The table lists 10 crystals that contain zirconium. For each one it gives the mean nearest-neighbour distance, formation energy and density. All values were calculated with PBEsol in VASP 6.6.1.

| crystal | mean nearest-neighbour distance (Å) | formation energy (eV/atom) | density (g/cm³) |
|---|---|---|---|
| ZrHfO4 (Cm) | 1.99 | −3.535 | 6.38 |
| Sr3ZrTiO7 (I4mm) | 2.13 | −3.234 | 5.14 |
| ZrTi2TaSi4 (Cmmm) | 2.62 | −0.530 | 6.48 |
| CaZrHg2S4 (Pc) | 2.55 | −1.037 | 5.90 |
| Zr4HgGeC2 (P-6m2) | 2.46 | −0.806 | 8.15 |
| ZrGe3O8 (Pmmm) | 1.91 | −2.128 | 5.84 |
| BaSrZr2O6 (R3m) | 2.21 | −3.377 | 5.80 |
| ZrTiSi2Ge2 (C2) | 2.63 | −0.578 | 5.94 |
| Zr3Hf2N5 (Immm) | 2.24 | −1.979 | 10.02 |
| ZrHfGa6 (I4mm) | 2.77 | −0.500 | 8.62 |

Of all crystals in the table, ZrHfGa6 has the highest formation energy (−0.500 eV/atom). ZrHfO4 has the lowest formation energy (−3.535 eV/atom). As a rule, a higher formation energy comes with a larger mean nearest-neighbour distance. There may be exceptions. Not all crystals follow it. ZrGe3O8 has a higher formation energy than BaSrZr2O6, −2.128 eV/atom versus −3.377 eV/atom. Its mean nearest-neighbour distance, however, is smaller: 1.91 Å versus 2.21 Å.